Listed here are 11 tellurium-doped crystals together with their change in volume per atom, gap between filled and empty levels and distance to the site's neighbours, each calculated with PBE+D3(BJ) in VASP.

| crystal | crystal structure | defect | change in volume (%) | gap between filled and empty levels (eV) | mean distance to neighbours (Å) |
|---|---|---|---|---|---|
| LuIO | P4/nmm | Te-doped, cell of 24 atoms | −0.7 | 0.000 | 3.755 |
| SnPb2I6 | P-3m1 | Te-doped, cell of 36 atoms | −1.2 | 0.000 | 3.112 |
| Sn4Se7S | P3m1 | Te-doped, cell of 36 atoms | 0.9 | 0.336 | 2.901 |
| SnSeS | Cm | Te-doped, cell of 27 atoms | 1.4 | 0.609 | 2.886 |
| ZrSe2 | CdI2 type | Te-doped, cell of 27 atoms | 1.3 | 0.000 | 2.883 |
| Sn3SeS5 | P3m1 | Te-doped, cell of 36 atoms | 1.9 | 0.732 | 2.865 |
| PtSnS4 | P2/m | Te-doped, cell of 24 atoms | 2.8 | 0.560 | 2.800 |
| Mo4Se7S | P3m1 | Te-doped, cell of 36 atoms | 1.0 | 0.637 | 2.697 |
| MoSe2 | P6_3/mmc | Te-doped, cell of 24 atoms | 1.6 | 0.703 | 2.697 |
| MoS2 | P6_3/mmc | Te-doped, cell of 24 atoms | 2.9 | 0.704 | 2.693 |
| Mo2SeS3 | Pmm2 | Te-doped, cell of 24 atoms | 1.8 | 0.717 | 2.688 |

There is a general tendency for the change in volume per atom to be smaller in crystals whose distance to the site's neighbours is larger. The tendency does not hold for Te-doped Sn3SeS5 and Te-doped Mo4Se7S. Although the distance to the site's neighbours of Te-doped Sn3SeS5 is larger (2.865 Å, compared with 2.697 Å), its change in volume per atom of 1.9 % is larger than the 1.0 % of Te-doped Mo4Se7S. Averaged over the 7 crystals that contain sulfur, the change in volume per atom is 1.8 %. For the others the average is 0.3 %. Although the distance to the site's neighbours is almost identical for Te-doped Mo4Se7S and Te-doped MoS2, at 2.697 Å and 2.693 Å, their change in volume per atom differs markedly: 1.0 % against 2.9 %. Te-doped MoS2 shows the largest change in volume per atom, 2.9 %, whereas Te-doped SnPb2I6 shows the smallest, −1.2 %.